# Point defects in crystals that contain zirconium and their calculated substitution energy, change in volume per atom, density of states near the Fermi level and distance to the site's neighbours

The following table gives calculated values of substitution energy, change in volume per atom, density of states near the Fermi level and distance to the site's neighbours for 6 point defects in crystals that contain zirconium. The calculations were carried out in VASP at the PBE level.

| crystal | crystal structure | defect | substitution energy (eV) | change in volume (%) | DOS within 0.4 eV of the Fermi level (states/eV per atom) | mean distance to neighbours (Å) |
|---|---|---|---|---|---|---|
| ZrWN2 | P-6m2 | Mo-doped, cell of 32 atoms | -0.69 | 0.12 | 0.415 | 2.23 |
| ZrHf3N4 | Pm-3m | Mo-doped, cell of 32 atoms | 2.96 | -1.04 | 0.315 | 2.28 |
| Zr2TiN3 | I4/mmm | Bi-doped, cell of 30 atoms | 7.46 | 2.90 | 0.379 | 2.39 |
| SrZrGa4Pd4 | P4mm | Ag-doped, cell of 30 atoms | 1.05 | 0.71 | 0.585 | 2.69 |
| ZrSe | NiAs type | Hf-doped, cell of 36 atoms | 0.45 | -0.20 | 0.413 | 2.74 |
| ZrNi2 | cubic Laves | Y-doped, cell of 24 atoms | 0.13 | 1.24 | 1.013 | 2.97 |

A general tendency emerges from the data, in that a lower substitution energy is usually found in crystals with a higher density of states near the Fermi level. An exception to the trend appears when Bi-doped Zr2TiN3 is compared with Mo-doped ZrHf3N4. The density of states near the Fermi level of Bi-doped Zr2TiN3, 0.379 states/eV per atom, is higher than that of Mo-doped ZrHf3N4, 0.315 states/eV per atom, and still its substitution energy is higher, 7.46 eV against 2.96 eV. The 3 crystals that contain nitrogen have a mean density of states near the Fermi level of 0.370 states/eV per atom, while the remaining crystals average 0.670 states/eV per atom.

The defects carry no charge, and their energies assume that atoms are exchanged with the pure elements.